## Table of band gap and mean nearest-neighbour distance for crystals that contain sulfur

For 11 crystals that contain sulfur, we calculated the band gap and mean nearest-neighbour distance with revPBE+D3(BJ), running SIESTA. Here is what came out. Unlike the other columns, the mean atomic mass comes straight from the formula rather than from the calculations.

| crystal | band gap (eV) | mean nearest-neighbour distance (Å) | mean atomic mass (u) |
|---|---|---|---|
| In8Te2Se3S3 (P3m1) | 0.199 | 2.68 | 94 |
| Al8Te2Se3S3 (P3m1) | 0.337 | 2.45 | 50 |
| Ga8Te2Se3S3 (P3m1) | 0.410 | 2.47 | 72 |
| ZnAl2S4 (R3m) | 0.297 | 2.30 | 35 |
| SnSeS (P3m1) | 0.497 | 2.66 | 77 |
| Al2CdS4 (spinel) | 2.683 | 2.43 | 42 |
| Cd2SeS (P3m1) | 1.013 | 2.56 | 84 |
| Cd5HgTe3S3 (Pm) | 0.476 | 2.60 | 103 |
| Cd3Se2S (I-4m2) | 0.970 | 2.60 | 88 |
| Cd5HgTeSe2S3 (Pm) | 0.389 | 2.57 | 95 |
| La2SnS2N2 (P-6m2) | 0.000 | 2.51 | 70 |

None of the other crystals reaches the mean nearest-neighbour distance of In8Te2Se3S3, which is 2.68 Å, and none goes below that of ZnAl2S4, which is 2.30 Å. As a rough rule here, the larger the mean nearest-neighbour distance, the higher the mean atomic mass. The trend does not hold for SnSeS compared with Cd5HgTeSe2S3. With 2.66 Å against 2.57 Å, SnSeS has the larger mean nearest-neighbour distance, but its mean atomic mass of 77 u is lower than that of Cd5HgTeSe2S3, which is 95 u. For Al8Te2Se3S3 2.45 Å, Ga8Te2Se3S3 2.47 Å, In8Te2Se3S3 2.68 Å, with one element swapped for the next one down the group, the mean nearest-neighbour distance increases step by step.